### Values of formation energy and maximum atomic spin moment for crystals of space group Pmmm that contain oxygen

The following table covers 16 crystals of space group Pmmm that contain oxygen. It shows their calculated formation energy and maximum atomic spin moment, obtained with PBEsol in GPAW. The mean atomic mass follows from the formula alone. No calculation of the crystal is needed for it.

```
crystal    formation energy (eV/atom)  mean atomic mass (u)  max. spin moment of an atom (μB)
TiVO4                         -2.7066                 27.13                               1.0
NbV3O8                        -2.4400                 31.14                               1.2
NbVCr2O8                      -2.2685                 31.32                               2.3
SrMgMn2O5                     -1.9537                 33.53                               3.1
Fe3NiO4                       -0.7561                 36.28                               3.6
MnRuO4                        -1.3749                 36.67                               2.5
SrMnCO2                       -1.0027                 37.31                               1.8
HfNbV2O8                      -2.6831                 41.77                               1.3
HfNb2VO8                      -2.7582                 45.27                               1.7
HfTi2WO8                      -2.8145                 48.84                               0.3
HfV2WO8                       -2.4581                 49.35                               1.6
Hf2TiNbO8                     -3.1358                 52.15                               0.2
Ta2NbVO8                      -2.6039                 52.81                               1.8
NbVIr2O8                      -1.6879                 54.69                               0.8
Hf2TiWO8                      -2.9133                 59.72                               0.5
CdFeTeO                        0.0844                 77.96                               2.8
```

The largest maximum atomic spin moment in this set belongs to Fe3NiO4, and the smallest maximum atomic spin moment belongs to Hf2TiNbO8. Their values are 3.6 μB and 0.2 μB. On the whole, a higher formation energy goes with a larger maximum atomic spin moment in this table. A few crystals may not follow this. NbVIr2O8 and HfNb2VO8 go against this tendency. NbVIr2O8 has the higher formation energy of the two (-1.6879 eV/atom and -2.7582 eV/atom), but its maximum atomic spin moment of 0.8 μB is smaller than that of HfNb2VO8, which is 1.7 μB. Averaged over the 4 crystals that contain titanium, the maximum atomic spin moment is 0.5 μB. Averaged over all other crystals, it is 2.0 μB.